The table below lists the elastic constant C11 and linear thermal expansion coefficient at 300 K of 13 crystals that contain selenium, which I calculated with PBEsol in VASP 6.6.1.

```
crystal     structure  C11 (GPa)  linear thermal expansion at 300 K (×10⁻⁶/K)
TiSiSe         P4/nmm      250.4                                          9.8
PdBiSe          P2_13      146.2                                          9.5
MgSiSe3           R-3      123.2                                         11.6
Ga2Se3           R-3c      115.8                                         13.3
LuBSe3           R-3c      111.5                                          3.6
SnPb2SeS2       P-3m1       98.6                                         22.2
Zn2CdSe3        I-4m2       96.3                                          6.4
Pb3TeSe2        P-3m1       87.8                                         18.6
ZnHgSe2         P-4m2       87.2                                          5.8
ZnCd2HgSe4      P-4m2       82.5                                          4.3
RbLuSe2          R-3m       77.8                                         15.6
CdHgSeS          P3m1       76.6                                          3.5
SiSe2           I-42d       45.6                                         11.1
```

Comparing elastic constant C11 with linear thermal expansion coefficient at 300 K across these crystals gives no recognisable trend. TiSiSe has the highest elastic constant C11 in the table, at 250.4 GPa, and SiSe2 the lowest elastic constant C11, at 45.6 GPa.